Elastic constant C11, density, formation energy and maximum zone-centre phonon frequency without LO shift for a set of crystals that contain carbon

Calculations with PET-OMat-S in UPET were performed for 11 crystals that contain carbon, and the resulting elastic constant C11, density, formation energy and maximum zone-centre phonon frequency without LO shift are collected in the table below.

| crystal | C11 (GPa) | density (g/cm³) | formation energy (eV/atom) | max. phonon at Γ, no LO shift (cm⁻¹) |
|---|---|---|---|---|
| ZrHf2CN2 (P-3m1) | 437.59 | 11.14 | -1.583 | 600.71 |
| HfSi5C6 (P3m1) | 365.87 | 4.75 | -0.146 | 875.13 |
| Zr2BC (R-3m) | 307.83 | 6.16 | -0.660 | 584.68 |
| Zr3CN (R-3) | 298.66 | 6.65 | -1.093 | 544.50 |
| NbSiCN (R3m) | 265.83 | 6.28 | -0.202 | 713.61 |
| Si3GeSn2C4 (P3m1) | 230.54 | 4.99 | 0.463 | 792.36 |
| ScIn3C3 (P6_3/mmc) | 225.39 | 6.40 | 0.536 | 596.78 |
| Ti3NbC4 (P-43m) | 210.77 | 4.35 | -0.169 | 712.97 |
| Si3C (P-4m2) | 202.28 | 2.68 | 0.225 | 635.32 |
| Ge4C (I-4m2) | 157.72 | 5.43 | 0.416 | 538.22 |
| Tl4C3 (R-3m) | 123.40 | 10.16 | 1.554 | 406.36 |

A higher elastic constant C11 tends to go with a lower formation energy in this table. This does not hold for HfSi5C6 and Zr3CN. The elastic constant C11 of HfSi5C6 is higher (365.87 GPa against 298.66 GPa), but its formation energy is higher (-0.146 eV/atom against -1.093 eV/atom). The 3 crystals that contain zirconium have a mean elastic constant C11 of 348.03 GPa, the others one of 222.72 GPa. In this set, the elastic constant C11 is highest for ZrHf2CN2 and lowest for Tl4C3, with values of 437.59 GPa and 123.40 GPa.